**Calculated density of states near the Fermi level and density of states at the Fermi level of crystals that contain silicon**

Using FLEUR with PBEsol, I obtained the density of states near the Fermi level and density of states at the Fermi level of 11 crystals that contain silicon, listed in the table below. Prior to these calculations, the crystal structures were relaxed with PBE. The column with the mean atomic mass is determined by the formula of each crystal rather than by the calculations.

<table>
<tr><th>crystal</th><th>DOS within 0.2 eV of the Fermi level (states/eV per atom)</th><th>DOS at the Fermi level (states/eV per atom)</th><th>mean atomic mass (u)</th></tr>
<tr><td>PtIrSi2 (Pmn2_1)</td><td>0.14</td><td>0.13</td><td>111</td></tr>
<tr><td>MoSiGe (I4mm)</td><td>0.14</td><td>0.11</td><td>66</td></tr>
<tr><td>NiIrSi2 (Pmn2_1)</td><td>0.18</td><td>0.17</td><td>77</td></tr>
<tr><td>WSiGe (I4mm)</td><td>0.18</td><td>0.15</td><td>95</td></tr>
<tr><td>TaSiGe (I4mm)</td><td>0.28</td><td>0.28</td><td>94</td></tr>
<tr><td>NiSi2 (fluorite)</td><td>0.30</td><td>0.30</td><td>38</td></tr>
<tr><td>CoSi2 (fluorite)</td><td>0.35</td><td>0.35</td><td>38</td></tr>
<tr><td>TiSi2 (Fddd)</td><td>0.37</td><td>0.39</td><td>35</td></tr>
<tr><td>VSiGe (I4mm)</td><td>0.43</td><td>0.43</td><td>51</td></tr>
<tr><td>RuSi2 (fluorite)</td><td>0.77</td><td>0.89</td><td>52</td></tr>
<tr><td>TiSi2 (fluorite)</td><td>1.13</td><td>1.33</td><td>35</td></tr>
</table>

The density of states at the Fermi level ranges from 0.11 states/eV per atom for MoSiGe to 1.33 states/eV per atom for TiSi2 (fluorite). The density of states at the Fermi level and the density of states near the Fermi level mostly rise together in this table: a higher density of states at the Fermi level usually goes with a higher density of states near the Fermi level.